Calculated mean nearest-neighbour distance and effective hole mass of sheets that contain tin

The table lists the mean nearest-neighbour distance and effective hole mass of 6 sheets that contain tin, calculated with PBE in SIESTA.

| crystal | mean nearest-neighbour distance (Å) | hole mass (mₑ) |
|---|---|---|
| SnO | 2.284 | 3.0 |
| PtSnS4 | 2.448 | 0.5 |
| Sn4SeS7 | 2.634 | 0.5 |
| GeSnSe2S2 | 2.571 | 0.4 |
| SnSeS | 2.678 | 0.4 |
| Sn2TeSe | 2.858 | 0.1 |

In general, the mean nearest-neighbour distance is smaller where the effective hole mass is larger. Although the effective hole mass of Sn4SeS7 (0.5 mₑ) is larger than that of GeSnSe2S2 (0.4 mₑ), the mean nearest-neighbour distance of Sn4SeS7 (2.634 Å) is larger than that of GeSnSe2S2 (2.571 Å). The mean nearest-neighbour distance ranges from 2.284 Å for SnO to 2.858 Å for Sn2TeSe.